Below are the lattice parameter a and minimum direct gap of 11 crystals with the rutile structure, all computed with AM05 using SIESTA.

| crystal | a (Å) | minimum direct gap (eV) |
|---|---|---|
| SiO2 | 4.20 | 5.197 |
| GeO2 | 4.47 | 0.926 |
| MgH2 | 4.49 | 4.320 |
| TiO2 | 4.60 | 1.815 |
| MgF2 | 4.68 | 6.667 |
| HfO2 | 4.82 | 3.832 |
| ZrO2 | 4.86 | 3.488 |
| CaBr2 | 6.81 | 4.359 |
| SnBr2 | 7.03 | 1.894 |
| PbBr2 | 7.10 | 2.736 |
| SrBr2 | 7.10 | 4.762 |

In this table, minimum direct gap and lattice parameter a show no clear relation. The minimum direct gap of MgH2 and of CaBr2 is almost equal, 4.320 eV and 4.359 eV, yet the lattice parameter a differs clearly, 4.49 Å against 6.81 Å.